The mean nearest-neighbour distance, work function and density of states near the Fermi level of 11 films with (010) faces that contain oxygen were calculated with r2SCAN in the unnamed plane-wave code, and the results are collected in the following table.

| crystal | crystal structure | film | mean nearest-neighbour distance (Å) | work function (eV) | DOS within 0.2 eV of the Fermi level (states/eV per atom) |
|---|---|---|---|---|---|
| TiWO4(010) | Cmmm | 6.9 Å | 1.92 | 5.11 | 0.722 |
| Ti3Nb3Se2O10(010) | – | 10 Å, Se at the surface | 2.02 | 4.68 | 0.631 |
| TiNbO4(010) | – | 10 Å, O at the surface | 1.92 | 4.14 | 0.598 |
| Ti3Nb3S2O10(010) | – | 10 Å, S at the surface | 1.98 | 5.19 | 0.497 |
| NbWO4(010) | Cmmm | 7.0 Å | 1.95 | 5.24 | 0.428 |
| HfWO4(010) | Pmn2_1 | 9.8 Å | 1.96 | 5.07 | 0.321 |
| Ba3IrSeO5(010) | – | 12 Å, Se at the surface | 2.19 | 4.00 | 0.311 |
| Cd5HgO6(010) | C2/m | 5.0 Å | 2.29 | 4.59 | 0.283 |
| LiNb2O5(010) | Pmmn | 18.2 Å | 1.90 | 3.11 | 0.164 |
| HfVO4(010) | Cmmm | 13.2 Å | 1.92 | 5.34 | 0.154 |
| Pb5Se2O8(010) | – | 15 Å, Se at the surface | 2.19 | 5.50 | 0.116 |

In this set of crystals, knowing the density of states near the Fermi level tells us little about the work function. Of all the crystals in the table, Pb5Se2O8(010) has the largest work function, 5.50 eV, and LiNb2O5(010) the smallest, 3.11 eV.